# Computed maximum atomic spin moment and gap between filled and empty levels across carbon-doped crystals

The maximum atomic spin moment and gap between filled and empty levels of 10 carbon-doped crystals were computed in GPAW 26.7.0 at the HSE06@PBE level and are listed here. Structures come from a prior relaxation with PBEsol.

| crystal | crystal structure | defect | max. spin moment of an atom (μB) | gap between filled and empty levels (eV) |
|---|---|---|---|---|
| Si2N2O | Cmc2_1 | C-doped, cell of 30 atoms | 0.236 | 2.8 |
| Si3N4 | P6_3/m | C-doped, cell of 42 atoms | 0.225 | 2.3 |
| Si5GeN8 | I-4 | C-doped, cell of 28 atoms | 0.228 | 2.3 |
| Hf3Ge3N8 | R3 | C-doped, cell of 28 atoms | 0.255 | 2.1 |
| TaNbAl2N4O2 | P1 | C-doped, cell of 30 atoms | 0.187 | 1.9 |
| Si3Ge3N8 | P-6 | C-doped, cell of 28 atoms | 0.230 | 1.9 |
| MgGeN2 | Pna2_1 | C-doped, cell of 32 atoms | 0.212 | 1.7 |
| P3N5 | Imm2 | C-doped, cell of 32 atoms | 0.199 | 1.5 |
| Sr2NCl | R-3m | C-doped, +1% biaxial strain in the (0001) plane, cell of 28 atoms | 0.197 | 1.4 |
| AlN | wurtzite | C-doped, +0.75% biaxial strain in the (0001) plane, cell of 36 atoms | 0.175 | 1.3 |

At 0.255 μB, the maximum atomic spin moment of C-doped Hf3Ge3N8 is the largest in the set, and at 0.175 μB, that of C-doped AlN is the smallest. Where the gap between filled and empty levels is larger, the maximum atomic spin moment is usually larger too. Compare C-doped Si3N4 with C-doped Si3Ge3N8: the gap between filled and empty levels is 2.3 eV against 1.9 eV, while the maximum atomic spin moment is 0.225 μB against 0.230 μB, so C-doped Si3N4 has the smaller maximum atomic spin moment despite the larger gap between filled and empty levels. Averaged over the 4 crystals that contain germanium, the maximum atomic spin moment is 0.231 μB, against 0.203 μB for the rest.